Crystals that contain thallium: shortest interatomic distance and band gap

Using the unnamed code with PBEsol, we computed the shortest interatomic distance and band gap of 8 crystals that contain thallium. The table gives the values. The column for mean atomic mass came from the formula alone, not from the calculations. With PBEsol, calculated band gaps usually come out smaller than measured values.

| crystal | shortest distance (Å) | band gap (eV) | mean atomic mass (u) |
|---|---|---|---|
| TlBr (CsCl type) | 3.390 | 1.59 | 142 |
| TlCl (CsCl type) | 3.264 | 1.79 | 120 |
| TlBr (Cmcm) | 3.092 | 1.86 | 142 |
| TlCl (Cmcm) | 2.943 | 2.18 | 120 |
| ZrTlCuSe3 (Cmcm) | 2.399 | 0.19 | 99 |
| Tl2HgSiSe4 (I-42m) | 2.307 | 0.64 | 119 |
| Tl3VSe4 (I-43m) | 2.275 | 1.52 | 122 |
| MnTlF3 (Pm-3m) | 2.124 | 2.32 | 63 |

Of the crystals in the table, MnTlF3 had the largest band gap (2.32 eV) and ZrTlCuSe3 the smallest band gap (0.19 eV). Across the table, the mean atomic mass gave no clear indication of the band gap. The mean band gap was 0.78 eV among the 3 crystals that contain selenium and 1.95 eV among the rest. TlCl (Cmcm) and Tl2HgSiSe4 had nearly the same mean atomic mass (120 u and 119 u) but clearly different band gaps (2.18 eV and 0.64 eV).